# Crystals of space group P-4m2 that contain molybdenum: lattice parameter a, shear modulus, Debye temperature and formation energy

Unnamed-code calculations with PBEsol supplied the lattice parameter a, shear modulus, Debye temperature and formation energy of the 7 crystals of space group P-4m2 that contain molybdenum tabulated below.

| crystal | a (Å) | shear modulus (GPa) | elastic Debye temperature (K) | formation energy (eV/atom) |
|---|---|---|---|---|
| Al2W5Mo | 4.96 | 147 | 423.9 | -0.1045 |
| VAl2Mo5 | 4.91 | 127 | 530.5 | -0.2549 |
| Al2RuMo5 | 4.89 | 125 | 505.6 | -0.2232 |
| TiIr2Mo5 | 4.95 | 119 | 415.2 | -0.2393 |
| NbIr2Mo5 | 4.97 | 118 | 404.6 | -0.1592 |
| RhIrMo6 | 4.93 | 113 | 414.3 | -0.0593 |
| TiPt2Mo5 | 4.96 | 98 | 377.5 | -0.2518 |

In most cases, a crystal whose Debye temperature is higher also has a higher shear modulus. Compared with Al2W5Mo, VAl2Mo5 has a higher Debye temperature, 530.5 K against 423.9 K. Even so, its shear modulus of 127 GPa is lower than that of Al2W5Mo, 147 GPa. Among the 3 crystals that contain aluminium, the Debye temperature averages 486.7 K. The remaining crystals average 402.9 K. Of the crystals listed, VAl2Mo5 has the highest Debye temperature, 530.5 K, and TiPt2Mo5 the lowest, 377.5 K.